Calculated defect formation energy and density of states near the Fermi level of point defects in crystals that contain tungsten

Here 15 point defects in crystals that contain tungsten are compared by their defect formation energy and density of states near the Fermi level, each value calculated with r2SCAN as implemented in GPAW 26.7.0.

```
crystal	crystal structure	defect	defect formation energy (eV)	DOS within 0.4 eV of the Fermi level (states/eV per atom)
W3MoSi7Ge	Pmm2	Ge-on-Si antisite (site 1 of 5), cell of 24 atoms	0.708	0.114
ReWO6	Cmmm	O vacancy (site 6 of 6), cell of 23 atoms	4.151	0.260
W2Mo2Si5Ge3	Pm	Ge-on-Mo antisite (next to 3 Ge and 7 Si), cell of 24 atoms	5.883	0.294
W4Si7Ge	Amm2	Si vacancy (site 3 of 5), cell of 23 atoms	2.328	0.315
WSi2	I4/mmm	Si vacancy, cell of 26 atoms	2.636	0.328
TaWMo2P4	Amm2	Mo vacancy (site 2 of 2), cell of 23 atoms	2.297	0.335
TaW2MoSi8	P2/m	Si vacancy (next to 1 Mo, 5 Si, 2 Ta and 2 W), cell of 23 atoms	2.863	0.336
NbAl6W	C2/m	C interstitial, cell of 25 atoms	1.922	0.342
W	bcc	W vacancy, cell of 31 atoms	3.649	0.432
TiAl6W	C2/m	W-on-Al antisite (next to 8 Al, 1 Ti and 3 W), cell of 24 atoms	2.357	0.446
TiWN2	P3m1	W vacancy (site 2 of 2), cell of 31 atoms	1.090	0.518
WMo	CsCl type	W vacancy, cell of 31 atoms	3.362	0.525
ZrW2	cubic Laves	W vacancy, cell of 23 atoms	4.431	0.697
Ta2W	P4/mmm	W vacancy, cell of 23 atoms	3.186	0.930
TiW	CsCl type	Ti-on-W antisite, cell of 32 atoms	-0.046	1.446
```

At the top of the range stands the Ti-on-W antisite in TiW, with a density of states near the Fermi level of 1.446 states/eV per atom. At the bottom stands the Ge-on-Si antisite in W3MoSi7Ge, with 0.114 states/eV per atom. Plotted against each other, defect formation energy and density of states near the Fermi level would show no clear trend in this table. Averaged over the 3 crystals that contain titanium, the density of states near the Fermi level comes to 0.803 states/eV per atom, compared with 0.409 states/eV per atom for the rest. Defect energies are given for neutral defects, with atoms exchanged with the pure elements.